### Values of band gap and Poisson's ratio for crystals that contain cadmium

This table contains calculated band gap and Poisson's ratio for 7 crystals that contain cadmium. Method: PBEsol. Code: unnamed code.

```
crystal             band gap (eV)  Poisson's ratio
CdAu5 (F-43m)                0.00           0.4166
Cd2AsH (P4/mmm)              0.00           0.4112
LaCd (CsCl type)             0.00           0.3376
ZnCd2Te3 (Cmc2_1)            0.84           0.3338
ZnGa2CdCu2S6 (P1)            0.45           0.3236
Cd2AsP3 (C2)                 0.62           0.2818
Sr2CdSe2F2 (P-4m2)           1.90           0.2814
```

A higher Poisson's ratio mostly goes with a smaller band gap in these crystals. A deviation: ZnCd2Te3 has Poisson's ratio 0.3338 and band gap 0.84 eV, while ZnGa2CdCu2S6 has Poisson's ratio 0.3236 and band gap 0.45 eV. Although the Poisson's ratio of ZnCd2Te3 is higher, its band gap is larger.